# How crystals that contain zirconium compare in mean nearest-neighbour distance and formation energy

Using the unnamed code and PBEsol, we calculated the mean nearest-neighbour distance and formation energy for 13 crystals that contain zirconium, and the table shows the results.

| crystal | structure | mean nearest-neighbour distance (Å) | formation energy (eV/atom) |
|---|---|---|---|
| ZrTiSn2O6 | P4mm | 1.99 | -2.4210 |
| Zr2NbCN2 | Cm | 2.17 | -1.0408 |
| Zr3HfNb4N8 | P-6m2 | 2.21 | -1.5732 |
| BaSrZrSnO6 | P4_2/mmc | 2.22 | -2.8482 |
| BaCaZr2O6 | Fm-3m | 2.24 | -3.2778 |
| ZrHfCO | R3m | 2.26 | -1.8689 |
| ZrHfGa2P4F2 | Imm2 | 2.33 | -0.9853 |
| ZrHf3S8 | P2/m | 2.50 | -1.4850 |
| ZrTiCu | I4mm | 2.70 | -0.1190 |
| Zr2Pb3Se7 | I4/mmm | 2.71 | -0.6746 |
| ZrTiTa2W2 | Pmna | 2.73 | 0.1477 |
| ZrTaW2 | P2/m | 2.79 | 0.0958 |
| Zr2Ag | I4/mmm | 2.99 | -0.1246 |

Zr2Ag has the largest mean nearest-neighbour distance in the table, at 2.99 Å, and ZrTiSn2O6 the smallest, at 1.99 Å. The mean nearest-neighbour distance generally follows the formation energy. Crystals with a higher formation energy mostly show a larger mean nearest-neighbour distance, even if not all of them do. Not every crystal fits. Zr2NbCN2 has a formation energy of -1.0408 eV/atom and BaCaZr2O6 one of -3.2778 eV/atom, so the formation energy of Zr2NbCN2 is higher. Yet the mean nearest-neighbour distance of Zr2NbCN2 is smaller: 2.17 Å against 2.24 Å. ZrTiTa2W2 and Zr2Ag break the pattern too: ZrTiTa2W2 has the higher formation energy (0.1477 eV/atom against -0.1246 eV/atom), yet its mean nearest-neighbour distance is smaller than that of Zr2Ag (2.73 Å against 2.99 Å).